**Crystals that contain aluminium compared by formation energy and mean nearest-neighbour distance**

Here we look at 12 crystals that contain aluminium. For each one, the formation energy and mean nearest-neighbour distance were computed with PBEsol, using VASP 6.6.1, and the results are collected in the table.

| crystal | structure | formation energy (eV/atom) | mean nearest-neighbour distance (Å) |
|---|---|---|---|
| AlAuO2 | R3m | −1.3584 | 1.89 |
| Al2GaInN4 | Pm | −0.8571 | 1.93 |
| Al6GaInN8 | C2/m | −0.9557 | 2.01 |
| Sc2AlGa3N6 | Pm | −0.9483 | 2.11 |
| YSc2AlN4 | C2 | −1.7146 | 2.15 |
| Al3Ga2As3P2 | Cm | −0.4208 | 2.39 |
| Al3Ni2Cu3 | P4mm | −0.2268 | 2.46 |
| Al2GaSbAs2 | P3m1 | −0.2593 | 2.49 |
| AlGa2InSb3P | P1 | −0.1118 | 2.54 |
| TiAl8Cu3 | C222 | −0.0697 | 2.55 |
| AlGaRh2 | P-3m1 | −0.8956 | 2.57 |
| AlIn3Sb2P2 | Pmm2 | −0.1266 | 2.58 |

Sort the rows by mean nearest-neighbour distance and the formation energy mostly climbs along with it, so a larger mean nearest-neighbour distance usually means a higher formation energy. AlGaRh2 and Al3Ni2Cu3 run against this tendency. AlGaRh2 has the larger mean nearest-neighbour distance of the two (2.57 Å and 2.46 Å), while its formation energy is lower (−0.8956 eV/atom and −0.2268 eV/atom). Scanning the formation energy column, you will find the largest value for TiAl8Cu3, at −0.0697 eV/atom, and the smallest for YSc2AlN4, at −1.7146 eV/atom.